Crystals of space group Cm: formation energy and mean nearest-neighbour distance

This table gives calculated values of the formation energy and mean nearest-neighbour distance for 10 crystals of space group Cm, obtained with r2SCAN in VASP 6.6.1. The mean atomic mass is obtained from the formula alone and is not an outcome of the calculations.

| crystal | formation energy (eV/atom) | mean nearest-neighbour distance (Å) | mean atomic mass (u) |
|---|---|---|---|
| Ta3NbAs2P2 | -0.8429 | 2.555 | 105.9 |
| Ag2HgSnSe3S | -0.2913 | 2.528 | 100.5 |
| Zr3GeSn2 | -0.5010 | 2.824 | 97.3 |
| CoNiPt6Si8 | -0.6453 | 2.359 | 94.5 |
| AlGa3InSb4As | -0.2689 | 2.603 | 91.3 |
| Ga6Sb5P | -0.2315 | 2.556 | 88.2 |
| Ca4I5Br3 | -2.1424 | 3.000 | 86.2 |
| NbVW2Si5 | -0.2420 | 2.621 | 72.4 |
| V2W2BC3 | 0.0520 | 2.002 | 64.6 |
| TiNbCN | -1.2673 | 2.152 | 41.7 |

The table shows no clear relation between mean nearest-neighbour distance and mean atomic mass. The mean nearest-neighbour distance ranges from 2.002 Å for V2W2BC3 to 3.000 Å for Ca4I5Br3.